Volume per atom and density in crystals that contain silicon

Values of volume per atom and density are given for 11 crystals that contain silicon. All were obtained from PBE calculations performed with VASP 6.6.1.

| crystal | structure | volume per atom (Å³) | density (g/cm³) |
|---|---|---|---|
| Si5Ge | Imm2 | 20.9 | 2.82 |
| SiS3 | R-3c | 17.3 | 2.98 |
| Si6Ge | Amm2 | 19.5 | 2.93 |
| Ga2Si | P6/mmm | 17.9 | 5.19 |
| HoSiI4 | P4/mmm | 74.2 | 2.62 |
| Cd2Si3 | R-3m | 20.7 | 4.96 |
| Si2C | antifluorite | 12.9 | 2.94 |
| SiGeTe2S2 | P6/mmm | 30.3 | 3.84 |
| CrSiB3 | cubic perovskite | 11.6 | 3.23 |
| SiC | P3m1 | 10.5 | 3.17 |
| ZrSi7 | P-6m2 | 15.9 | 3.77 |

For these crystals, the density and the volume per atom appear unrelated. The relation used is density = 1.6605 × (mean atomic mass / volume per atom), where the mass is in u, the volume in Å³ and the density in g/cm³. The density is highest for Ga2Si, at 5.19 g/cm³, and lowest for HoSiI4, at 2.62 g/cm³.